## Band gap, effective electron mass and effective hole mass across crystals that contain aluminium

Here you will find 12 crystals that contain aluminium, each with its band gap, effective electron mass and effective hole mass as calculated in CP2K 2026.2 at the PBE+D4 level. The structures used here come from an earlier relaxation with PBEsol.

```
crystal	band gap (eV)	electron mass (mₑ)	hole mass (mₑ)
BaAlAsO3F2 (P-62c)	2.36	1.70	5.3
Al2AsP (P-4m2)	1.25	0.29	0.3
AlGa2In3P6 (P31m)	1.01	0.13	0.2
BaAlGaO3F2 (P-62c)	4.17	0.41	1.9
Al3GaIn8P12 (P1)	1.14	0.10	0.2
AlGa2N3 (P6_3mc)	2.51	0.22	0.6
Al4BAs5 (Imm2)	0.84	0.32	0.2
Al5Ga2InSb2As6 (Pm)	0.60	0.07	0.3
AlGa3In8P12 (P1)	0.90	0.08	0.2
Al3InN4 (P3m1)	1.45	0.26	0.7
AlGa4As5 (I-4)	0.68	0.04	0.1
AlIn2P3 (Cm)	1.30	0.11	0.2
```

BaAlGaO3F2 has the largest band gap in the table, at 4.17 eV, and Al5Ga2InSb2As6 the smallest, at 0.60 eV. Crystals with a larger band gap mostly have a larger effective hole mass as well. AlGa2In3P6 does not fit this tendency. Its band gap is larger than that of Al5Ga2InSb2As6 (1.01 eV against 0.60 eV), yet its effective hole mass is smaller (0.2 mₑ against 0.3 mₑ). On average, the band gap comes to 1.07 eV for the 6 crystals that contain indium and to 1.97 eV for the remaining ones. Keep in mind that PBE+D4 usually underestimates band gaps compared with measurement. Keep in mind that these calculations say nothing about whether each crystal can be made. Some are known only from calculations.